Exercise on crystals of space group I-4m2: effective hole mass and density

We start from 10 crystals of space group I-4m2. For each of them the table gives the effective hole mass and density, calculated at the PBEsol level with Quantum ESPRESSO.

```
crystal	hole mass (mₑ)	density (g/cm³)
Sc2AlN3	4.24	3.41
AlGa2Sb2P	0.11	4.75
NbGaO4	1.23	5.16
SnSiO4	2.75	5.21
B8Sb4As3P	0.23	5.60
YTaO4	2.85	6.37
Ga2InN3	0.22	6.48
La3Ti2N3O4	0.57	6.55
Hf2SiGeO8	2.68	7.24
Hf2SiPbO8	1.46	8.14
```

Knowing the effective hole mass of a crystal here tells us little about its density. Split the table into the 3 crystals that contain silicon and the rest. The mean density is 6.86 g/cm³ in the first group and 5.47 g/cm³ in the second.